**Results: electron affinity, band gap and ionisation energy of sheets that contain bismuth**

For 10 sheets that contain bismuth, we calculated the electron affinity, band gap and ionisation energy with LDA in GPAW, and the results are collected below. The geometries used here come from an earlier relaxation with r2SCAN+D3(BJ).

| crystal | form | electron affinity (eV) | band gap (eV) | ionisation energy (eV) |
|---|---|---|---|---|
| BiBr3 | single layer | 4.216 | 2.859 | 7.07 |
| Bi2S3 | 3 layers | 5.656 | 0.633 | 6.29 |
| BiSbSe3 | single layer | 5.290 | 0.562 | 5.85 |
| Bi2Se3 | 3 layers | 5.447 | 0.376 | 5.82 |
| Bi2TeSe2 | parallel, Se over Te | 5.138 | 0.671 | 5.81 |
| BiSb3Se6 | single layer | 5.248 | 0.516 | 5.76 |
| SrBiS2F | 2 layers | 4.851 | 0.573 | 5.42 |
| BiSbTe3 | single layer | 4.657 | 0.735 | 5.39 |
| Bi2S2O | 2 layers | 4.642 | 0.613 | 5.25 |
| BiSbTe2Se | single layer | 4.490 | 0.722 | 5.21 |

A larger electron affinity tends to go with a smaller band gap, although not in every case. One exception is Bi2S3 against BiSb3Se6: Bi2S3 has the larger electron affinity (5.656 eV against 5.248 eV), yet its band gap is larger, at 0.633 eV compared with 0.516 eV.